Using the unnamed code, the mean nearest-neighbour distance, effective electron mass and band gap of the 14 crystals of space group R3m collected in this table were computed with PBEsol.

```
crystal,mean nearest-neighbour distance (Å),electron mass (mₑ),band gap (eV)
Al5Sb3P2,2.49,0.148,0.31
Al7SbAs6,2.47,0.318,0.45
Zn2Cd5Se6S,2.53,0.066,0.56
GaInGeO4,2.02,0.259,0.81
InAlN2,1.95,0.129,0.82
Sc2Al2InN5,2.15,0.459,0.82
Zr2CoAuSn2,2.61,1.161,0.85
AlGa2In2P5,2.39,0.101,0.87
Zn3GaInO6,1.97,0.179,1.00
Mg2ZnCd2Te5,2.74,0.101,1.04
CaAl4As4Se,2.49,0.123,1.11
MgAl4As4Se,2.46,0.338,1.30
MgZn4SeS4,2.34,0.163,1.59
Mg4CdS5,2.45,0.238,2.22
```

Of all entries, Zn2Cd5Se6S has the smallest effective electron mass at 0.066 mₑ, whereas Zr2CoAuSn2 reaches 1.161 mₑ, the largest effective electron mass listed. Here the effective electron mass and the mean nearest-neighbour distance appear to be largely unrelated.